Below are 17 crystals that contain tin with their mean nearest-neighbour distance and formation energy. The values come from calculations with revPBE, run in VASP.

```
crystal,structure,mean nearest-neighbour distance (Å),formation energy (eV/atom)
SnSiO4,C2,1.774,-1.9278
SiGeSn2O8,P1,1.801,-1.6347
SnSiO4,P2_1/c,1.837,-1.8708
GeSnO4,C2,1.856,-1.3546
SiGeSn2O8,P-1,1.886,-1.6511
GeSnO4,P2_1/c,1.952,-1.4402
Ge2Sn3C,P3m1,2.406,0.4221
Zn5SnS6,P3m1,2.408,-0.6327
Si2Ge3Sn,C222_1,2.489,0.0623
Si2Ge3Sn,C222,2.497,0.0736
Si2Ge3Sn,I-4m2,2.503,0.0765
Ni3Sn,Fm-3m,2.588,-0.1261
SiGe2Sn3,P3m1,2.624,0.1107
Sr4Sn2BiSbP4,I4mm,2.716,-0.6909
Ge2Sn3Pb,P3m1,2.789,0.1480
SnPbBiP,R3m,2.835,0.2193
SnPbBiAs,R3m,2.901,0.1307
```

Of these crystals, SnPbBiAs has the largest mean nearest-neighbour distance, at 2.901 Å. SnSiO4 (C2) has the smallest mean nearest-neighbour distance, at 1.774 Å. A larger mean nearest-neighbour distance goes with a higher formation energy in most cases here. This does not hold for Sr4Sn2BiSbP4 and Ge2Sn3C. Sr4Sn2BiSbP4 has the larger mean nearest-neighbour distance of the two, 2.716 Å against 2.406 Å. Its formation energy of -0.6909 eV/atom is lower than the 0.4221 eV/atom of Ge2Sn3C. The mean nearest-neighbour distance of Ge2Sn3C (2.406 Å) is close to that of Zn5SnS6 (2.408 Å). The formation energy, though, is 0.4221 eV/atom for Ge2Sn3C and -0.6327 eV/atom for Zn5SnS6.